Calculated values: isotopically pure lattice thermal conductivity at 300 K and maximum zone-centre phonon frequency without LO shift of crystals of three elements

The table lists the calculated isotopically pure lattice thermal conductivity at 300 K and maximum zone-centre phonon frequency without LO shift of 7 crystals of three elements, obtained with PBEsol in the unnamed code.

| crystal | structure | lattice thermal conductivity at 300 K, single isotopes (W/(m K)) | max. phonon at Γ, no LO shift (cm⁻¹) |
|---|---|---|---|
| Al5As3P2 | R3m | 42 | 448.6 |
| Al3InSb4 | Pmm2 | 15 | 324.4 |
| AlGaBi2 | I-42d | 14 | 282.2 |
| Cd5Se4S | R3m | 7 | 273.5 |
| Hg5Se4S | R3m | 1 | 246.0 |
| Hg2TeSe | I-42d | 1 | 165.9 |
| Hg5Te4Se | R3m | 1 | 158.3 |

The crystals with a higher maximum zone-centre phonon frequency without LO shift mostly also have a higher isotopically pure lattice thermal conductivity at 300 K. Among these crystals, Al5As3P2 has the highest maximum zone-centre phonon frequency without LO shift, at 448.6 cm⁻¹, and Hg5Te4Se the lowest maximum zone-centre phonon frequency without LO shift, at 158.3 cm⁻¹. The 3 crystals that contain mercury have a mean maximum zone-centre phonon frequency without LO shift of 190.1 cm⁻¹, the others one of 332.2 cm⁻¹.